# Table of mean nearest-neighbour distance and density for crystals that contain silicon

Calculations with MACE-MPA-0 in MACE 0.3.16 were carried out for 13 crystals that contain silicon, and the resulting mean nearest-neighbour distance and density are collected in the table.

| crystal | structure | mean nearest-neighbour distance (Å) | density (g/cm³) |
|---|---|---|---|
| K2CdSiSe4 | I-4 | 2.63 | 3.59 |
| SiGe | rock salt | 2.62 | 4.67 |
| NbGaSi2 | P2_1 | 2.61 | 6.03 |
| Ta5Si3 | P6_3/mcm | 2.60 | 12.86 |
| W3Si5Ge | C2 | 2.55 | 10.33 |
| ScIrSi3 | I4mm | 2.44 | 6.58 |
| V12Ga3Si | Fm-3 | 2.38 | 6.59 |
| Hf3SiO8 | Immm | 1.93 | 8.35 |
| TaSi4C5 | Imm2 | 1.93 | 5.19 |
| ZrSi3O8 | P2/m | 1.83 | 4.55 |
| Ge2SiN4 | P2_1/m | 1.79 | 4.56 |
| ZrHfSiGeO8 | I-4m2 | 1.78 | 5.93 |
| Al2Ga2SiGeO10 | P1 | 1.76 | 3.92 |

No consistent tendency linking mean nearest-neighbour distance to density can be made out from these data. K2CdSiSe4 and Ta5Si3 have almost the same mean nearest-neighbour distance (2.63 Å and 2.60 Å), but clearly differ in density (3.59 g/cm³ and 12.86 g/cm³).